**Calculated work function and mean nearest-neighbour distance for films with (110) faces**

Calculations with PBE in GPAW give the work function and mean nearest-neighbour distance of the 13 films with (110) faces shown in the table.

| crystal | crystal structure | film | work function (eV) | mean nearest-neighbour distance (Å) |
|---|---|---|---|---|
| Ta3NbC4(110) | P4/mmm | 9.0 Å | 3.56 | 2.14 |
| ScGa(110) | CsCl type | 14.2 Å | 3.79 | 2.90 |
| WMo3(110) | Cmme | 6.5 Å | 4.19 | 2.61 |
| ZnRuB4(110) | Pmm2 | 9.8 Å | 4.26 | 1.83 |
| Cu(110) | fcc | 19.3 Å | 4.30 | 2.54 |
| Sn(110) | I4_1/amd | 8.4 Å | 4.34 | 3.01 |
| WSiGe(110) | I4mm | 11.5 Å | 4.34 | 2.57 |
| ScAlRu2(110) | – | 9 Å, Al at the surface | 4.57 | 2.64 |
| PtW(110) | P4/mmm | 11.6 Å | 4.64 | 2.66 |
| Fe2RhRu(110) | – | 8 Å, Rh at the surface | 4.81 | 2.54 |
| SrB6(110) | Pm-3m | 8.9 Å | 4.82 | 1.87 |
| Ta2Al3Ru5(110) | – | 11 Å, Ta at the surface | 4.85 | 2.59 |
| CuPt(110) | P4/mmm | 3.9 Å | 5.29 | 2.64 |

The work function and the mean nearest-neighbour distance show no clear relation in this table. The mean nearest-neighbour distance is largest for Sn(110) and smallest for ZnRuB4(110), at 3.01 Å and 1.83 Å respectively.